**Calculated mean nearest-neighbour distance, density and band gap for crystals that contain oxygen**

For 9 crystals that contain oxygen I calculated the mean nearest-neighbour distance, density and band gap with revPBE+D3(BJ), using CP2K 2026.2, and collected the results below. No calculation is behind the mean atomic mass. It is read off the formula.

| crystal | mean nearest-neighbour distance (Å) | mean atomic mass (u) | density (g/cm³) | band gap (eV) |
|---|---|---|---|---|
| Zn3Sb2O8 (P2_1/c) | 1.9552 | 43.7 | 5.4 | 0.95 |
| GaInO3 (R3c) | 1.9957 | 46.5 | 6.8 | 1.54 |
| Mg3ZnO4 (P4/mmm) | 2.1051 | 25.3 | 4.4 | 2.53 |
| Mg2As2O7 (C2/m) | 1.7769 | 28.2 | 3.8 | 3.06 |
| Ca10ZnCdO12 (C2/m) | 2.3446 | 32.1 | 4.0 | 3.24 |
| GeO2 (I-42d) | 1.7728 | 34.9 | 3.7 | 3.67 |
| MgGeO3 (R-3) | 1.9085 | 29.0 | 4.8 | 3.70 |
| RbKAl2Ge2O8 (P3) | 1.9294 | 32.3 | 3.4 | 3.93 |
| MgSiO3 (C2/m) | 1.7063 | 20.1 | 3.3 | 4.64 |

Density and band gap tend to move in opposite directions here. The crystals with a higher density mostly show a smaller band gap. Compare MgGeO3 and Mg2As2O7: MgGeO3 has a density of 4.8 g/cm³ and Mg2As2O7 one of 3.8 g/cm³, so MgGeO3 has the higher density. Its band gap is larger, though: 3.70 eV for MgGeO3, 3.06 eV for Mg2As2O7. Of all the crystals here, MgSiO3 has the lowest density, 3.3 g/cm³, and GaInO3 the highest, 6.8 g/cm³.